For 7 crystals that contain copper I calculated the elastic constant C11 and elastic constant C33 with HSE06, using the unnamed plane-wave code. The results are in the table below.

```
crystal     structure  C11 (GPa)  C33 (GPa)
Cu2Mo          P6/mmm      313.4     441.09
Ti3Co4Cu         R-3m      341.9     340.60
Cu2Ir       CdI2 type      402.7     309.31
TiCu2          P6/mmm      249.9     265.67
Al3CuP2S2       P-4m2      157.9     116.64
Ga2CuAgSe4        I-4       81.0      79.60
La2CdCu        P4/mmm       64.6      61.67
```

The highest elastic constant C11 in the table belongs to Cu2Ir (402.7 GPa), the lowest to La2CdCu (64.6 GPa). As a rule, the higher the elastic constant C11, the higher the elastic constant C33, although the trend is not strict. Cu2Ir does not fit the trend. Compared with Cu2Mo, its elastic constant C11 is higher (402.7 GPa against 313.4 GPa), while its elastic constant C33 is lower (309.31 GPa against 441.09 GPa).